# Calculated electron–phonon coupling constant and elastic constant C13 of crystals that contain carbon

The table below gives the electron–phonon coupling constant and elastic constant C13 of 11 crystals that contain carbon. All values were calculated with PBEsol in the unnamed code.

| crystal | structure | electron–phonon coupling λ | C13 (GPa) |
|---|---|---|---|
| ZrAlWC | P6_3mc | 0.43 | 118.56 |
| TiMo2CN2 | P-6m2 | 0.25 | 147.33 |
| TaNbC2 | P-4m2 | 0.61 | 182.20 |
| Hf2WCN2 | P3m1 | 0.64 | 108.24 |
| Hf2GaC | R-3m | 0.28 | 77.53 |
| Ta3VC2 | P3m1 | 0.17 | 140.91 |
| Nb4Ru2CN | P-3m1 | 1.05 | 178.03 |
| NbW2CN2 | P3m1 | 0.51 | 222.21 |
| Ti4CN3 | I4/mmm | 0.51 | 127.75 |
| HfTi3CN3 | P4mm | 0.69 | 116.61 |
| Ti4InSnC2 | P-6m2 | 0.19 | 68.24 |

No crystal in the table exceeds the electron–phonon coupling constant of Nb4Ru2CN, which is 1.05, and none falls below that of Ta3VC2, which is 0.17. In this table, the elastic constant C13 and the electron–phonon coupling constant show no clear relation. The mean electron–phonon coupling constant is 0.72 for the 3 crystals that contain niobium and 0.40 for all others.